## Calculated longitudinal speed of sound, Debye temperature, Poisson's ratio and shear modulus of crystals that contain titanium

Here I collect 12 crystals that contain titanium together with their longitudinal speed of sound, Debye temperature, Poisson's ratio and shear modulus. All values come from my own PET-OMat-S calculations in UPET 0.3.1.

| crystal | longitudinal speed of sound (km/s) | elastic Debye temperature (K) | Poisson's ratio | shear modulus (GPa) |
|---|---|---|---|---|
| TiTaN2 (P-6m2) | 6.89 | 576.28 | 0.29 | 148.22 |
| HfTiNbRuN4 (P2/m) | 6.58 | 502.12 | 0.33 | 101.75 |
| ZrHf2TiVN5 (Imm2) | 6.30 | 485.91 | 0.32 | 98.10 |
| HfTi2MoSi4 (Pm) | 6.51 | 492.10 | 0.26 | 89.27 |
| TiVW2N2 (C222_1) | 5.23 | 378.53 | 0.34 | 76.93 |
| TiTaPb2O6 (P4/mmm) | 5.42 | 402.51 | 0.31 | 75.95 |
| Ti2CoNiO6 (R3) | 7.42 | 589.99 | 0.31 | 73.68 |
| Ti3Al2W3 (R32) | 5.09 | 345.38 | 0.32 | 66.25 |
| Ti2GaMo (P4/mmm) | 5.58 | 385.45 | 0.31 | 57.76 |
| Ti3Co (P4/mmm) | 5.92 | 408.83 | 0.32 | 51.19 |
| MgTiHg6 (P-6m2) | 2.41 | 127.47 | 0.38 | 13.62 |
| TiWO5 (Pmc2_1) | 2.83 | 207.71 | 0.26 | 11.37 |

On the whole, crystals with a higher longitudinal speed of sound also have a higher Debye temperature, though the rule is not strict. I would point to Ti2GaMo and TiTaPb2O6 as a case that goes against this. Although Ti2GaMo has the higher longitudinal speed of sound (5.58 km/s, compared with 5.42 km/s), its Debye temperature (385.45 K) is lower than that of TiTaPb2O6 (402.51 K). Of the crystals in the table, 3 contain tungsten. Their mean Debye temperature is 310.54 K, against 441.18 K for the remaining ones.